### Calculated transverse speed of sound and volume per atom for crystals of space group Immm

Listed here are 8 crystals of space group Immm together with their transverse speed of sound and volume per atom, which were obtained from PET-OMAD-S calculations in UPET 0.3.1.

| crystal | transverse speed of sound (km/s) | volume per atom (Å³) |
|---|---|---|
| MgPb2S3 | 2.23 | 23.0 |
| WSn3O8 | 3.15 | 12.3 |
| ScHf2N3 | 3.93 | 11.3 |
| W3SiO8 | 3.00 | 10.1 |
| WGe3O8 | 4.03 | 10.1 |
| HfTiB4 | 5.24 | 9.1 |
| Si3SnO8 | 5.38 | 8.9 |
| WSi3O8 | 5.07 | 8.8 |

Crystals with a larger volume per atom tend to have a lower transverse speed of sound. One deviation concerns ScHf2N3 and W3SiO8, where the volume per atom is larger for ScHf2N3 (11.3 Å³, compared with 10.1 Å³ for W3SiO8) but the transverse speed of sound of ScHf2N3 (3.93 km/s) is higher than that of W3SiO8 (3.00 km/s). In WSi3O8 5.07 km/s, WGe3O8 4.03 km/s, WSn3O8 3.15 km/s, only one element changes, moving down its group, and the transverse speed of sound goes down with each step. Among these crystals, Si3SnO8 has the highest transverse speed of sound, 5.38 km/s, and MgPb2S3 the lowest transverse speed of sound, 2.23 km/s.